Calculated transverse speed of sound and maximum zone-centre phonon frequency without LO shift of crystals of space group Pmmm

All the values in the table below come from calculations, not measurements: PET-OMat-S in UPET 0.3.1 was used to work out the transverse speed of sound and maximum zone-centre phonon frequency without LO shift of 14 crystals of space group Pmmm.

```
crystal      transverse speed of sound (km/s)  max. phonon at Γ, no LO shift (cm⁻¹)
HfTi2TaO8                                 3.7                                   791
Co2NiPd                                   2.9                                   243
CsCdI2Cl                                  1.3                                   197
Zr5HfN6                                   4.0                                   498
ZrNbSi2                                   3.0                                   389
Mn2Al4NiHg                                2.6                                   383
AlCoCu                                    3.1                                   415
Mn2CoNi                                   3.6                                   290
Mn3Co2Ni7                                 3.2                                   284
Fe2CoAu                                   2.1                                   251
CoNiPdPt                                  2.6                                   227
ZrTiSiGe                                  2.2                                   361
TaVO4                                     3.3                                   740
Co3Ni2IrRu2                               3.1                                   245
```

As a rule, crystals with a higher transverse speed of sound also have a higher maximum zone-centre phonon frequency without LO shift, though there are exceptions. Compare Co3Ni2IrRu2 with Mn2Al4NiHg. Although Co3Ni2IrRu2 has the higher transverse speed of sound of the two (3.1 km/s and 2.6 km/s), its maximum zone-centre phonon frequency without LO shift of 245 cm⁻¹ is lower than the 383 cm⁻¹ of Mn2Al4NiHg. Mn2CoNi and AlCoCu form another exception: Mn2CoNi has the higher transverse speed of sound (3.6 km/s against 3.1 km/s), yet its maximum zone-centre phonon frequency without LO shift of 290 cm⁻¹ is lower than that of AlCoCu, which is 415 cm⁻¹. The highest maximum zone-centre phonon frequency without LO shift in this table is that of HfTi2TaO8, 791 cm⁻¹, while the lowest is that of CsCdI2Cl, 197 cm⁻¹.